For 17 crystals that contain germanium, the effective electron mass and minimum direct gap were calculated in VASP with r2SCAN. The results are tabulated here. All structures had been relaxed with rev-vdW-DF2 prior to the calculations. Mean atomic mass: from the formula, not computed.

<table>
<tr><th>crystal</th><th>structure</th><th>electron mass (mₑ)</th><th>minimum direct gap (eV)</th><th>mean atomic mass (u)</th></tr>
<tr><td>GeBi2Sb2Te7</td><td>P-3m1</td><td>0.091</td><td>0.362</td><td>136</td></tr>
<tr><td>GeBi2Te4</td><td>R-3m</td><td>0.128</td><td>0.725</td><td>143</td></tr>
<tr><td>GeBi2Te3Se</td><td>R3m</td><td>0.169</td><td>0.425</td><td>136</td></tr>
<tr><td>Zn7GeO8</td><td>Cm</td><td>0.183</td><td>1.417</td><td>41</td></tr>
<tr><td>Ge7SnSe8</td><td>Cm</td><td>0.228</td><td>1.109</td><td>79</td></tr>
<tr><td>Ge3SnS4</td><td>Pm</td><td>0.253</td><td>1.393</td><td>58</td></tr>
<tr><td>GeS</td><td>Pnma</td><td>0.261</td><td>1.371</td><td>52</td></tr>
<tr><td>Ge8Te3Se4S</td><td>Pm</td><td>0.271</td><td>0.573</td><td>82</td></tr>
<tr><td>Ge2SnTeSe2</td><td>P3m1</td><td>0.329</td><td>0.451</td><td>92</td></tr>
<tr><td>GeSn7O8</td><td>Cm</td><td>0.350</td><td>1.873</td><td>64</td></tr>
<tr><td>GeSn3O4</td><td>P2_1</td><td>0.361</td><td>1.718</td><td>62</td></tr>
<tr><td>Mg2GePbO4</td><td>Cm</td><td>0.470</td><td>2.243</td><td>49</td></tr>
<tr><td>Mg2GeSnO4</td><td>Cm</td><td>0.494</td><td>2.126</td><td>38</td></tr>
<tr><td>MgGe2SnO4</td><td>I4mm</td><td>0.600</td><td>1.690</td><td>44</td></tr>
<tr><td>Sc4GeTe7</td><td>P-3m1</td><td>0.645</td><td>1.193</td><td>95</td></tr>
<tr><td>MgGeO2</td><td>Cm</td><td>0.770</td><td>2.287</td><td>32</td></tr>
<tr><td>Ga2Ge2O5</td><td>P-3m1</td><td>0.904</td><td>1.255</td><td>41</td></tr>
</table>

A higher mean atomic mass mostly goes with a smaller minimum direct gap in this table. GeSn7O8 has a higher mean atomic mass than Ga2Ge2O5 (64 u against 41 u). Its minimum direct gap is nevertheless larger: 1.873 eV against 1.255 eV.